### Results for crystals that contain sodium: Debye temperature and Young's modulus

Calculations with PET-OMat-S+D3(BJ) in UPET 0.3.1 yield the Debye temperature and Young's modulus of 9 crystals that contain sodium, which the table collects. The mean atomic mass requires no calculation of the crystal. It follows from the formula alone.

\begin{tabular}{lrrrr}
\hline
crystal & structure & elastic Debye temperature (K) & mean atomic mass (u) & Young's modulus (GPa) \\
\hline
NaIn2AgSe4 & I-4 & 145.0 & 85 & 24 \\
Na2Se2S & Cmc2\_1 & 226.8 & 47 & 33 \\
Na3LiGe4 & Pnma & 208.2 & 46 & 28 \\
Na2MgSe2 & Ibam & 215.4 & 46 & 29 \\
Na4SeS5 & Cm & 263.1 & 33 & 33 \\
K2Na2H4Se3S & Cm & 182.5 & 33 & 16 \\
Na2GaCoO4 & C2/m & 630.5 & 30 & 208 \\
Na2S & antifluorite & 350.6 & 26 & 44 \\
K2Na2H4SeS3 & Cm & 206.1 & 25 & 16 \\
\hline
\end{tabular}

On the whole, a higher Debye temperature goes with a higher Young's modulus. The tendency does not hold for K2Na2H4SeS3 and NaIn2AgSe4. Although K2Na2H4SeS3 has a higher Debye temperature (206.1 K, compared with 145.0 K), its Young's modulus is lower: 16 GPa against 24 GPa.

No crystal here exceeds Na2GaCoO4 in Debye temperature, and none falls below NaIn2AgSe4. The 6 crystals that contain selenium have a mean Debye temperature of 206.5 K, the others one of 396.4 K.